# Results for crystals that contain potassium: density and shear modulus

Calculations with PBE in Quantum ESPRESSO provided the density and shear modulus of the 10 crystals that contain potassium collected in the following table.

| crystal | density (g/cm³) | shear modulus (GPa) |
|---|---|---|
| KI (rock salt) | 3.01 | 5.8 |
| KNbO3 (cubic perovskite) | 4.58 | 114.2 |
| KMgF3 (cubic perovskite) | 3.01 | 43.1 |
| K2InAgCl6 (Fm-3m) | 2.95 | 6.5 |
| KCdF3 (cubic perovskite) | 3.89 | 20.8 |
| K4Ag2AsP (Amm2) | 3.32 | 10.4 |
| K2O (antifluorite) | 2.33 | 12.7 |
| KBiO3 (cubic perovskite) | 6.28 | 64.8 |
| K2AlAgCl6 (Fm-3m) | 2.71 | 9.2 |
| KNiF3 (cubic perovskite) | 3.81 | 38.5 |

Among the crystals in the table, KNbO3 has the highest shear modulus, at 114.2 GPa, and KI has the lowest shear modulus, at 5.8 GPa. The density and the shear modulus vary largely in the same direction: a higher density usually coincides with a higher shear modulus.

KI and K2O do not follow the tendency. The density is 3.01 g/cm³ for KI and 2.33 g/cm³ for K2O, so higher for KI, while the shear modulus of KI (5.8 GPa) is lower than that of K2O (12.7 GPa). Among the crystals in the table, 3 contain oxygen. Their mean shear modulus is 63.9 GPa, compared with 19.2 GPa for the remainder.